Calculated densities of states near the Fermi level for 13 crystals of space group I4/mmm that contain carbon are tabulated here. Method: r2SCAN, program: VASP 6.6.1. The crystal structures had been relaxed with PBEsol before these calculations. The mean atomic mass is not a calculated result. It follows from the formula.

```
crystal	mean atomic mass (u)	DOS within 0.2 eV of the Fermi level (states/eV per atom)
CeNi2B2C	48.52	0.90
Zr3CN2	52.28	0.25
LuNi2B2C	54.33	0.47
Hf2TiC3	73.48	0.12
Hf2VC3	73.99	0.34
TiTa2C3	74.30	0.29
ZrHf2CN2	81.37	0.23
TiTa2W2C5	83.75	0.35
Nb2W2C3	84.22	0.47
Ta3NbC4	85.47	0.30
Hf2TaC3	95.66	0.20
HfTa2C3	96.07	0.27
Hg4CI4	146.89	0.33
```

No clear link between the density of states near the Fermi level and the mean atomic mass is visible here. Averaged over the 5 crystals that contain hafnium, the density of states near the Fermi level is 0.23 states/eV per atom, against 0.42 states/eV per atom for the remaining ones.